# Calculated minimum direct gap, ionisation energy and electron affinity for films that contain lithium

We calculated the minimum direct gap, ionisation energy and electron affinity of 14 films that contain lithium with HSE06. The calculations were run in VASP 6.6.1, and the results are collected in the table below. All structures were first relaxed with PBE. Only then were the listed properties calculated, with a different method.

| crystal | crystal structure | film | minimum direct gap (eV) | ionisation energy (eV) | electron affinity (eV) |
|---|---|---|---|---|---|
| LiScS2(11-20) | R-3m | 7.4 Å | 3.086 | 6.084 | 3.0 |
| LiInTe2(110) | I-42d | 9.2 Å | 2.435 | 6.149 | 3.7 |
| Li2ICl(11-20) | R-3m | 8.0 Å | 4.894 | 6.718 | 1.8 |
| Li2PdH4(101) | I4/mmm | 7.4 Å | 3.409 | 6.280 | 3.2 |
| LiCuH2(110) | I-42d | 9.0 Å | 3.185 | 5.081 | 2.2 |
| LiMgH3(11-20) | R3c | 7.4 Å | 4.307 | 6.063 | 2.1 |
| Li2Ga2TeSe3(11-20) | – | 8 Å, Te at the surface | 2.129 | 6.273 | 4.1 |
| Li4BrCl3(11-20) | R-3m | 9.3 Å | 5.687 | 7.202 | 1.5 |
| Li2S(110) | antifluorite | 10.1 Å | 4.440 | 6.158 | 1.7 |
| Li2Ga2Se3S(11-20) | – | 8 Å, S at the surface | 2.362 | 6.411 | 4.0 |
| LiI(10-10) | wurtzite | 11.9 Å | 5.372 | 7.297 | 1.9 |
| LiP5(100) | Pna2_1 | 5.3 Å | 1.401 | 4.975 | 3.6 |
| Li4AgCl5(100) | I4/mmm | 7.5 Å | 4.612 | 7.314 | 2.7 |
| Li3Bi(10-11) | P6_3/mmc | 11.2 Å | 1.131 | 3.644 | 2.5 |

The electron affinity and the minimum direct gap tend to run in opposite directions here. Where the electron affinity is larger, the minimum direct gap is mostly smaller. One exception is LiInTe2(110). Its electron affinity is larger than that of Li3Bi(10-11) (3.7 eV against 2.5 eV), yet its minimum direct gap is larger (2.435 eV against 1.131 eV). A mean minimum direct gap of 5.064 eV is found for the 3 crystals that contain chlorine, against 3.023 eV for all other crystals in the table. Of the crystals listed, Li4BrCl3(11-20) has the largest minimum direct gap, at 5.687 eV, and Li3Bi(10-11) has the smallest minimum direct gap, at 1.131 eV.